# Titanium-doped crystals: density of states near the Fermi level, distance to the site's neighbours and change in volume per atom

The density of states near the Fermi level, distance to the site's neighbours and change in volume per atom given here for 9 titanium-doped crystals are computed values. They come from PBE+D3(BJ) calculations carried out with VASP.

```
crystal    crystal structure                                                              defect  DOS within 0.4 eV of the Fermi level (states/eV per atom)  mean distance to neighbours (Å)  change in volume (%)
TaSe2              CdI2 type  Ti-doped, −3% biaxial strain in the (0001) plane, cell of 27 atoms                                                        0.5                            2.531                -0.526
NbVS4                  P-6m2                                          Ti-doped, cell of 24 atoms                                                        0.6                            2.418                 1.325
NbSbS4                  P3m1                                          Ti-doped, cell of 24 atoms                                                        0.5                            2.468                -0.047
HfTe2              CdI2 type                                          Ti-doped, cell of 27 atoms                                                        0.3                            2.800                -1.286
HfPtTeSe3               P3m1                                          Ti-doped, cell of 24 atoms                                                        0.3                            2.619                -2.106
Ta2Se                 P4/nmm                                          Ti-doped, cell of 24 atoms                                                        0.5                            2.759                -0.473
LaBr2               P6_3/mmc                                          Ti-doped, cell of 24 atoms                                                        0.6                            2.754                -3.512
ReMo3Se8                Pmm2                                          Ti-doped, cell of 24 atoms                                                        0.4                            2.521                -1.247
NbMoS4                 P-6m2                                          Ti-doped, cell of 24 atoms                                                        0.4                            2.423                -0.165
```

Change in volume per atom and distance to the site's neighbours tend to move in opposite directions. Where the change in volume per atom is larger, the distance to the site's neighbours is usually smaller. An example against the trend is Ti-doped HfTe2. Its change in volume per atom of -1.286 % exceeds the -3.512 % of Ti-doped LaBr2. Its distance to the site's neighbours of 2.800 Å is nonetheless larger than that of Ti-doped LaBr2, which is 2.754 Å.